# Lattice parameter a and formation energy for crystals of space group P4mm that contain platinum

Calculated lattice parameter a and formation energy of 6 crystals of space group P4mm that contain platinum are given below. Method: LDA. Program: VASP.

```
crystal	a (Å)	formation energy (eV/atom)
Ag2PtIr3	2.7296	0.08
Au3PtIr2	2.7660	0.08
Ag2Au3Pt	2.8258	0.00
Cu3Ag2Pt	2.7798	0.00
Fe3Ni3Pt2	3.5812	-0.08
PdPt2Si3	3.3825	-0.64
```

The largest lattice parameter a belongs to Fe3Ni3Pt2, at 3.5812 Å. The smallest belongs to Ag2PtIr3, at 2.7296 Å. The table shows a tendency toward a lower formation energy in crystals with a larger lattice parameter a. One exception: Fe3Ni3Pt2, with lattice parameter a 3.5812 Å, has a formation energy of −0.08 eV/atom, while PdPt2Si3, with lattice parameter a 3.3825 Å, has −0.64 eV/atom. So Fe3Ni3Pt2 has the larger lattice parameter a but its formation energy is higher. Crystals that contain silver (3 of them) average 2.7784 Å in lattice parameter a. The remaining crystals average 3.2432 Å.